### Computed maximum gap near the Fermi level and outward shift of the neighbours, point defects in crystals that contain cadmium

For 10 point defects in crystals that contain cadmium, the table gives the maximum gap near the Fermi level and outward shift of the neighbours as calculated with PBEsol in VASP.

| crystal | crystal structure | defect | max. gap near the Fermi level (eV) | mean outward shift of neighbours (Å) |
|---|---|---|---|---|
| Zn3Cd2Te4Se | R3m | Zn-on-Te antisite (site 4 of 4), cell of 30 atoms | 0.22 | -0.06 |
| MgZn4CdO6 | P2/m | Cd-on-Zn antisite (site 2 of 2), cell of 24 atoms | 0.45 | 0.11 |
| MgZn2CdO4 | P3m1 | Mg-on-Zn antisite (site 2 of 2), cell of 32 atoms | 0.51 | 0.00 |
| ZnCd4Te5 | R3m | Te vacancy (site 1 of 5), cell of 29 atoms | 0.78 | -0.42 |
| Mg3Cd3Se2S4 | Cm | S vacancy (site 4 of 4), cell of 35 atoms | 0.85 | -0.14 |
| CdZnS2 | P3m1 | Cd-on-Zn antisite, cell of 36 atoms | 1.32 | 0.16 |
| MgGa3InCdO8 | R3m | Ga vacancy, cell of 27 atoms | 1.46 | 0.20 |
| Zn4CdS5 | R3m | Cd-on-Zn antisite (site 1 of 4), cell of 30 atoms | 1.55 | 0.15 |
| ZnCdSiO4 | I2_12_12_1 | Zn-on-Si antisite, cell of 28 atoms | 1.71 | 0.23 |
| CdBiClO2 | – | Bi vacancy, sheet, cell of 19 atoms | 2.20 | 0.35 |

Of all crystals in the table, the Bi vacancy in CdBiClO2 has the largest maximum gap near the Fermi level (2.20 eV) and the Zn-on-Te antisite in Zn3Cd2Te4Se the smallest (0.22 eV). Crystals with a larger outward shift of the neighbours mostly have a larger maximum gap near the Fermi level as well. The tendency does not hold for the Cd-on-Zn antisite in MgZn4CdO6 and the S vacancy in Mg3Cd3Se2S4. With 0.11 Å against -0.14 Å, the Cd-on-Zn antisite in MgZn4CdO6 has the larger outward shift of the neighbours, yet its maximum gap near the Fermi level (0.45 eV) is smaller than that of the S vacancy in Mg3Cd3Se2S4 (0.85 eV). The tendency also fails for the Zn-on-Te antisite in Zn3Cd2Te4Se and the Te vacancy in ZnCd4Te5. The Zn-on-Te antisite in Zn3Cd2Te4Se reaches a larger outward shift of the neighbours than the Te vacancy in ZnCd4Te5, -0.06 Å against -0.42 Å, and still ends up with a smaller maximum gap near the Fermi level: 0.22 eV compared with 0.78 eV. On average, the maximum gap near the Fermi level comes to 0.93 eV for the 7 crystals that contain zinc and to 1.50 eV for the rest.